### Crystals of space group R-3m that contain oxygen: density, elastic constant C12, elastic constant C13 and elastic constant C33

Listed below are 11 crystals of space group R-3m that contain oxygen together with their density, elastic constant C12, elastic constant C13 and elastic constant C33. These values were obtained from calculations with CHGNet 0.3.0 performed in the chgnet package.

```
crystal     density (g/cm³)  C12 (GPa)  C13 (GPa)  C33 (GPa)
CoCu3Pd4O8            7.330      112.5     129.11        370
TiTaO4                8.089      168.9     227.93        351
HfVO4                 8.073      213.9     220.96        336
Co3CuPd4O8            7.532      119.6     143.87        328
TiVO4                 4.823      178.7     234.30        280
HfGeO4                8.549      213.6     234.03        216
CdNiO2                7.337      115.3      88.25        175
Ni3Cu2SbO8            6.033       88.1      83.94        173
Mn3Co2O5              5.619       99.8      93.07        163
Li4Co3RuO8            5.225       87.5      63.19        141
RbKPt2O3              4.443       42.3      -2.61         23
```

Of the crystals in the table, TiVO4 had the highest elastic constant C13, at 234.30 GPa, and RbKPt2O3 the lowest, at -2.61 GPa. On the whole, the elastic constant C12 increased with the elastic constant C13, so that crystals with a higher elastic constant C13 mostly had a higher elastic constant C12. A comparison of TiVO4 and HfVO4 gave a contrary result: TiVO4 had a higher elastic constant C13 (234.30 GPa, against 220.96 GPa for HfVO4), but its elastic constant C12 was lower (178.7 GPa, against 213.9 GPa).